### Computed minimum direct gaps for a set of crystals that contain indium

For 7 crystals that contain indium, the minimum direct gaps are given in the following table. The values were obtained from calculations with PBE+D3 in Quantum ESPRESSO. The crystal structures used here had been relaxed beforehand with a different method, PBE. It should be kept in mind that the mean atomic mass follows from the formula and is not a result of the calculations.

| crystal | structure | minimum direct gap (eV) | mean atomic mass (u) |
|---|---|---|---|
| GaInN2 | P3m1 | 0.2 | 53 |
| AlGaInAs3 | Imm2 | 0.3 | 73 |
| InBP2 | P-4m2 | 0.5 | 47 |
| GaInCu2O4 | P-3m1 | 0.9 | 47 |
| AlGaInP3 | Imm2 | 1.3 | 51 |
| Al2GaInN4 | Pm | 1.6 | 37 |
| Al2GaInO6 | R3 | 3.1 | 33 |

The smallest minimum direct gap in this set, 0.2 eV, belongs to GaInN2, and the largest minimum direct gap, 3.1 eV, belongs to Al2GaInO6. In general, the minimum direct gap tends to be smaller where the mean atomic mass is higher. This is a tendency, not a strict rule. The trend does not hold everywhere. Compared with InBP2, AlGaInP3 has a higher mean atomic mass (51 u against 47 u), but its minimum direct gap is larger (1.3 eV against 0.5 eV). When the mean minimum direct gap is taken separately, 1.6 eV is obtained for the 4 crystals that contain aluminium and 0.5 eV for the others.